**A table of band gap on the k-point mesh and volume per atom for crystals that contain iron**

The following table gives calculated values for the band gap on the k-point mesh and volume per atom of 9 crystals that contain iron. The calculations were carried out in VASP 6.6.1 with PBE+U. Gaps under 0.1 eV are given as zero.

| crystal | structure | gap on the k-point mesh (eV) | volume per atom (Å³) |
|---|---|---|---|
| EuMn2Fe2Ge2 | Pmn2_1 | 0.00 | 15.80 |
| Gd2Fe3Cu9Sb7 | P-6 | 0.00 | 18.10 |
| Fe3Co3O8 | R-3m | 1.24 | 10.67 |
| Rb5FeO4 | Pmn2_1 | 1.55 | 23.37 |
| Cs3FeNiO4 | Cmcm | 1.56 | 21.71 |
| VFeSbO6 | P4_2nm | 1.59 | 11.06 |
| NaZn3FeF9 | P-6c2 | 1.61 | 14.66 |
| Na4Cr3FeO8 | C2 | 2.64 | 10.79 |
| Cs2Fe2Bi2O7 | P-3m1 | 3.09 | 22.80 |

For Cs3FeNiO4 the band gap on the k-point mesh is 1.56 eV and for VFeSbO6 it is 1.59 eV, almost the same value. The volume per atom, on the other hand, is 21.71 Å³ for Cs3FeNiO4 and 11.06 Å³ for VFeSbO6. We find no clear connection between band gap on the k-point mesh and volume per atom among these crystals. The 6 crystals that contain oxygen have a mean band gap on the k-point mesh of 1.95 eV, while the others have a mean of 0.54 eV.